**Calculated density and mean nearest-neighbour distance of crystals of three elements**

The following table reports calculated density and mean nearest-neighbour distance for 11 crystals of three elements. The calculations were made with PBE, and CP2K 2026.2 was used throughout. The column of mean atomic mass is derived from the chemical formulae rather than from the calculations.

```
crystal            density (g/cm³)  mean atomic mass (u)  mean nearest-neighbour distance (Å)
SnPb3Te4 (P4/mmm)              7.4                156.34                                3.259
InSn2N (P6_3/mmc)              6.9                 91.56                                2.686
SiGe3Sn4 (Cm)                  5.0                 90.10                                2.600
NbZnNi2 (P4/mmm)               8.6                 68.92                                2.577
TaMo3As4 (Pmm2)                9.5                 96.06                                2.574
TaVSi4 (F222)                  6.9                 57.37                                2.519
ZrNb2N3 (P2/m)                 7.8                 53.18                                2.231
W3MoC4 (Amm2)                 13.9                 86.94                                2.196
La2Nb2O9 (C2/m)                5.1                 46.74                                2.022
Hf3Ge3N8 (Imm2)                8.4                 61.82                                1.996
CaSO4 (F-43m)                  1.4                 22.69                                1.617
```

The largest mean nearest-neighbour distance in the table belongs to SnPb3Te4 (3.259 Å). The smallest is that of CaSO4 (1.617 Å). Crystals with a higher mean atomic mass tend, on the whole, to have a larger mean nearest-neighbour distance as well. An exception is found in TaMo3As4 and SiGe3Sn4. The mean atomic mass of TaMo3As4 is higher (96.06 u against 90.10 u), but its mean nearest-neighbour distance, at 2.574 Å, is smaller than that of SiGe3Sn4, at 2.600 Å.